# Calculated mean nearest-neighbour distance, maximum zone-centre phonon frequency without LO shift and formation energy of crystals of space group R3m

The mean nearest-neighbour distance, maximum zone-centre phonon frequency without LO shift and formation energy of the 14 crystals of space group R3m in the following table are calculated values, obtained with SevenNet-l3i5 as implemented in SevenNet 0.13.0.

```
crystal,mean nearest-neighbour distance (Å),"max. phonon at Γ, no LO shift (cm⁻¹)",formation energy (eV/atom)
GeTe,2.8366,138.01,-0.10
Cs2IrI3Cl3,2.8006,291.09,-1.07
ZnPbTeSe,2.7686,177.60,-0.37
HfAgS2,2.6379,290.77,-0.92
AlNiIrRu,2.5368,365.48,-0.23
Ge4SeS7,2.4477,320.21,-0.17
Zn5Sn2SeS6,2.4288,293.11,-0.61
Ga6InSb5N2,2.3935,614.72,0.12
Al3Ga2Sb2N3,2.1521,648.92,-0.36
HfNbPb2O6,2.1422,710.70,-2.22
TaWC,2.1355,506.22,-0.24
Ti4V2MoN7,2.0849,647.55,-1.33
CuScO2,1.9980,561.16,-2.05
HfSiC2,1.9795,799.81,-0.03
```

The maximum zone-centre phonon frequency without LO shift ranges from 138.01 cm⁻¹ for GeTe up to 799.81 cm⁻¹ for HfSiC2. The maximum zone-centre phonon frequency without LO shift and the mean nearest-neighbour distance tend to move in opposite directions: where the maximum zone-centre phonon frequency without LO shift is higher, the mean nearest-neighbour distance is mostly smaller. This is not without exceptions. Al3Ga2Sb2N3, whose maximum zone-centre phonon frequency without LO shift of 648.92 cm⁻¹ is higher than that of CuScO2 (561.16 cm⁻¹), has a mean nearest-neighbour distance of 2.1521 Å, which is larger than the 1.9980 Å of CuScO2. Averaged over the 3 entries that contain selenium, the maximum zone-centre phonon frequency without LO shift is 263.64 cm⁻¹, compared with 506.77 cm⁻¹ for the rest.